**Point defects in crystals that contain copper: density of states near the Fermi level and defect formation energy**

For 16 point defects in crystals that contain copper, the density of states near the Fermi level and defect formation energy were calculated with r2SCAN, using VASP. The results are gathered in the table below.

| crystal | crystal structure | defect | DOS within 0.4 eV of the Fermi level (states/eV per atom) | defect formation energy (eV) |
|---|---|---|---|---|
| Ca3Cu2Cl2O4 | I4/mmm | O vacancy, cell of 43 atoms | 0.12 | 2.99 |
| ScInCu | P6_3/mmc | In vacancy, cell of 35 atoms | 0.60 | 2.21 |
| Al6CuPt | P4/mmm | Al-on-Pt antisite, cell of 32 atoms | 0.29 | 2.17 |
| NbCuPd6 | P4/mmm | Cu-on-Nb antisite, cell of 32 atoms | 0.84 | 2.05 |
| Cu7Ir | P4/mmm | Cu vacancy (site 3 of 4), cell of 31 atoms | 0.56 | 1.47 |
| LuCu5 | F-43m | Cu vacancy (16-fold site), cell of 23 atoms | 0.44 | 1.19 |
| Cu3AsS4 | P-43m | As-on-S antisite, cell of 32 atoms | 0.38 | 1.07 |
| CuAuSn2 | P3m1 | Sn vacancy (site 2 of 6), cell of 35 atoms | 0.34 | 1.01 |
| CuRh2Se4 | spinel | Cu vacancy, cell of 27 atoms | 0.52 | 0.94 |
| CuIr | P4/mmm | Ir vacancy, cell of 31 atoms | 1.26 | 0.94 |
| Al4CuRu | P4/mmm | C interstitial, cell of 25 atoms | 0.31 | 0.86 |
| TiAl4Cu | Cmmm | Al-on-Cu antisite, cell of 24 atoms | 0.47 | 0.80 |
| Al2Cu | antifluorite | Al-on-Cu antisite, cell of 24 atoms | 0.26 | 0.67 |
| TlCu2Te2 | I4/mmm | Cu interstitial, cell of 26 atoms | 0.34 | 0.38 |
| CsCu4S3 | P4/mmm | Cu vacancy, cell of 31 atoms | 0.56 | 0.37 |
| BaCuAs | P6_3/mmc | F interstitial, cell of 25 atoms | 0.19 | -4.01 |

Among the crystals in the table, the Ir vacancy in CuIr has the highest density of states near the Fermi level (1.26 states/eV per atom), and the O vacancy in Ca3Cu2Cl2O4 has the lowest density of states near the Fermi level (0.12 states/eV per atom). The defect formation energy and the density of states near the Fermi level seem to vary independently of each other in this table. These energies describe neutral defects, where any added or removed atoms are exchanged with the pure elements.